### Data on point defects in crystals that contain phosphorus: maximum gap near the Fermi level and substitution energy

Below are the maximum gap near the Fermi level and substitution energy of 16 point defects in crystals that contain phosphorus. All values come from r2SCAN calculations run in GPAW 26.7.0.

```
crystal      crystal structure                      defect  max. gap near the Fermi level (eV)  substitution energy (eV)
AlPO4                   C222_1  Si-doped, cell of 24 atoms                                 6.2                     5.316
B4PN3                       Cm  Si-doped, cell of 32 atoms                                 0.5                     5.129
BPO4                       I-4  Ge-doped, cell of 30 atoms                                 3.8                     5.014
Al4As3P                  P-43m  Pb-doped, cell of 32 atoms                                 1.0                     2.365
Al2InP3                   P3m1  Sn-doped, cell of 24 atoms                                 1.1                     2.228
In2AsP                     R3m  Ru-doped, cell of 28 atoms                                 0.6                     1.894
AlIn5As4P2                  Pm  Si-doped, cell of 24 atoms                                 0.4                     1.789
Na4HgP2                   R-3m  Sn-doped, cell of 28 atoms                                 0.5                     1.679
CaLiP                    P-62m  Mg-doped, cell of 27 atoms                                 1.8                     1.562
Al3In2As3P2                R3m  Te-doped, cell of 30 atoms                                 1.0                     1.362
CaZn2P2                  P-3m1  Te-doped, cell of 30 atoms                                 1.1                     1.169
Al7As5P2                   R3m  Mg-doped, cell of 42 atoms                                 1.6                     1.016
AlGeP                     P3m1  Sn-doped, cell of 24 atoms                                 0.7                     0.568
K4ZnAsP                    R3m  Ba-doped, cell of 28 atoms                                 1.2                    −0.185
Al3BAs2P2                 P3m1  Si-doped, cell of 32 atoms                                 0.7                    −0.522
CuAg2PSe4                  I-4  Si-doped, cell of 40 atoms                                 0.7                    −1.020
```

Sorting the crystals by substitution energy reveals no clear pattern in the maximum gap near the Fermi level. All defects are neutral. Their energies refer to atoms exchanged with the pure elements.